Screening of crystals that contain gallium by band gaps

Using VASP 6.6.1 with HSE06, we computed the band gaps for a set of 13 crystals that contain gallium, listed in the table that follows. All calculations start from structures relaxed earlier with PBEsol. One column, the mean atomic mass, is simply worked out from the formula rather than calculated.

| crystal | band gap (eV) | mean atomic mass (u) |
|---|---|---|
| ScAl2GaO6 (P-3m1) | 5.2 | 26.5 |
| La2GaInO6 (R3) | 4.8 | 55.8 |
| GaAl3N4 (P-43m) | 4.6 | 25.8 |
| GaN (zinc blende) | 3.1 | 41.9 |
| AlGaS3 (R3c) | 2.6 | 38.6 |
| Ga3AlN4 (Pm-3m) | 2.2 | 36.5 |
| GaAl3As4 (Cc) | 2.1 | 56.3 |
| Ga2InN3 (I-4m2) | 1.8 | 49.4 |
| GaIn3Cu4O8 (P2/m) | 1.8 | 49.8 |
| Ga2SbP (I-42d) | 1.7 | 73.0 |
| AlGaIn2Sb3As (Amm2) | 0.8 | 95.8 |
| Al4Ga2Sb5N (P3m1) | 0.0 | 72.5 |
| GaSbTe2Se (C2) | 0.0 | 105.1 |

- Close in mean atomic mass (55.8 u and 56.3 u), La2GaInO6 and GaAl3As4 still end up well apart in band gap (4.8 eV and 2.1 eV).
- There is a general tendency for a higher mean atomic mass to come with a smaller band gap, with some exceptions.
- Not every crystal fits, though. La2GaInO6 has a mean atomic mass of 55.8 u against 36.5 u for Ga3AlN4, but its band gap, at 4.8 eV, is larger than the 2.2 eV of Ga3AlN4.
- Splitting the table helps here: crystals that contain antimony (4 of them) average 0.6 eV in band gap, the remaining ones 3.1 eV.